**On the mean nearest-neighbour distance and minimum optical phonon frequency of crystals with the cubic Laves structure**

In the table that follows, 8 crystals with the cubic Laves structure are listed together with their mean nearest-neighbour distance and minimum optical phonon frequency. These values were not measured but calculated, with MACE-MPA-0 in MACE.

\begin{tabular}{lrr}
\hline
crystal & mean nearest-neighbour distance (Å) & min. optical phonon at Γ (cm⁻¹) \\
\hline
TiTa2 & 2.890 & 40.7 \\
ThNi2 & 2.749 & 58.4 \\
CaRh2 & 2.840 & 84.9 \\
ZrCo2 & 2.592 & 104.9 \\
NaBi2 & 3.498 & -27.9 \\
V2W & 2.621 & 117.7 \\
YIr2 & 2.836 & 76.9 \\
V2Mo & 2.611 & 136.6 \\
\hline
\end{tabular}

In most cases, a crystal with a larger mean nearest-neighbour distance than another had a lower minimum optical phonon frequency. This did not hold for CaRh2 and ThNi2. The mean nearest-neighbour distance of CaRh2 was larger (2.840 Å against 2.749 Å), while its minimum optical phonon frequency was higher (84.9 cm⁻¹ against 58.4 cm⁻¹). The values of the mean nearest-neighbour distance spanned the range between ZrCo2, with 2.592 Å, and NaBi2, with 3.498 Å.

The phonon frequencies were listed with imaginary modes given as negative numbers. Any such mode meant that the structure, as built, was not stable.